This page collects calculated formation energy, effective hole mass and minimum direct gap for 8 crystals that contain oxygen. The calculations used r2SCAN in VASP 6.6.1. The column for mean atomic mass comes from the formula alone.

```
crystal             formation energy (eV/atom)  mean atomic mass (u)  hole mass (mₑ)  minimum direct gap (eV)
Ba2SrSi6N2O12 (P3)                     -2.9573                 32.64           2.082                      5.6
GeSnO3 (Amm2)                          -1.4072                 47.87           1.481                      3.2
LaLuSc2O6 (P-3m1)                      -3.7861                 49.98           2.012                      3.5
Lu2TaNbO8 (C2)                         -3.5148                 62.65           1.799                      4.3
SrAg2O2 (I4_1/amd)                     -1.3127                 67.07           0.573                      1.8
NbGaO4 (I-4m2)                         -2.5365                 37.77           1.275                      2.5
In2Pb2O5 (Ima2)                        -1.4584                 80.45           1.266                      1.7
La2LuAl3O9 (P-3m1)                     -3.6032                 45.18           0.853                      4.1
```

The largest effective hole mass in the table belongs to Ba2SrSi6N2O12, at 2.082 mₑ. The smallest belongs to SrAg2O2, at 0.573 mₑ. On the whole, the effective hole mass is larger in crystals whose minimum direct gap is larger. La2LuAl3O9 breaks the pattern when set beside GeSnO3. Its minimum direct gap is larger (4.1 eV against 3.2 eV). Its effective hole mass, however, is smaller (0.853 mₑ against 1.481 mₑ).